The table lists the band gap, ionisation energy and electron affinity of 9 films with (001) faces, calculated with PBE in SIESTA 5.4.2.

```
crystal	crystal structure	film	band gap (eV)	ionisation energy (eV)	electron affinity (eV)
GeSnO4(001)	P2_1/c	7.7 Å	1.01	7.0	6.033
TaInO4(001)	–	8 Å, O at the surface	2.31	6.5	4.222
ScInO3(001)	C2/m	13.1 Å	2.41	6.3	3.938
InAuCl2(001)	–	9 Å, Au at the surface	2.54	6.4	3.836
SiGeO4(001)	P2_1	14.3 Å	2.58	8.0	5.394
MgTa2O6(001)	P4_2/mnm	13.9 Å	2.74	7.3	4.526
HfO2(001)	rutile	8.1 Å	3.27	5.0	1.742
YNbO4(001)	P2/c	10.6 Å	3.38	7.0	3.633
YTaO4(001)	P2_1/c	11.3 Å	3.79	5.9	2.140
```

In most pairs of crystals, the one whose electron affinity is larger also has the higher ionisation energy. Take ScInO3(001) and YNbO4(001). The electron affinity of ScInO3(001) is larger, 3.938 eV against 3.633 eV, but its ionisation energy, 6.3 eV, is lower than that of YNbO4(001), 7.0 eV. GeSnO4(001) shows the largest electron affinity in the table (6.033 eV), while HfO2(001) shows the smallest electron affinity (1.742 eV).